For 10 crystals of three elements I calculated the minimum direct gaps with PBE, using CP2K, and collected the results below. Structures: relaxed earlier with r2SCAN, then used as they were. The mean atomic mass column isn't a calculated result. It follows directly from the formula.

```json
[
  {"crystal": "MgSiO3", "structure": "C2/c", "minimum direct gap (eV)": 4.9, "mean atomic mass (u)": 20.1},
  {"crystal": "YNbO4", "structure": "Imm2", "minimum direct gap (eV)": 4.0, "mean atomic mass (u)": 41.0},
  {"crystal": "SiGe3O8", "structure": "P2", "minimum direct gap (eV)": 2.5, "mean atomic mass (u)": 31.2},
  {"crystal": "LuNbO4", "structure": "P-4m2", "minimum direct gap (eV)": 1.9, "mean atomic mass (u)": 55.3},
  {"crystal": "AgNbO3", "structure": "cubic perovskite", "minimum direct gap (eV)": 1.5, "mean atomic mass (u)": 49.8},
  {"crystal": "TaVO5", "structure": "Pm", "minimum direct gap (eV)": 1.5, "mean atomic mass (u)": 44.6},
  {"crystal": "CuBiBr4", "structure": "R-3m", "minimum direct gap (eV)": 0.7, "mean atomic mass (u)": 98.7},
  {"crystal": "Sr2PdO3", "structure": "Immm", "minimum direct gap (eV)": 0.5, "mean atomic mass (u)": 54.9},
  {"crystal": "GaIn4P5", "structure": "R3m", "minimum direct gap (eV)": 0.5, "mean atomic mass (u)": 68.4},
  {"crystal": "W3MoO12", "structure": "Amm2", "minimum direct gap (eV)": 0.3, "mean atomic mass (u)": 52.5}
]
```

MgSiO3 has the largest minimum direct gap in the table at 4.9 eV, and W3MoO12 the smallest at 0.3 eV. As a rule, though with exceptions, the mean atomic mass is lower where the minimum direct gap is larger. This does not hold for CuBiBr4 and W3MoO12, though: the minimum direct gap of CuBiBr4 is larger (0.7 eV compared with 0.3 eV), yet its mean atomic mass is higher than that of W3MoO12 (98.7 u compared with 52.5 u).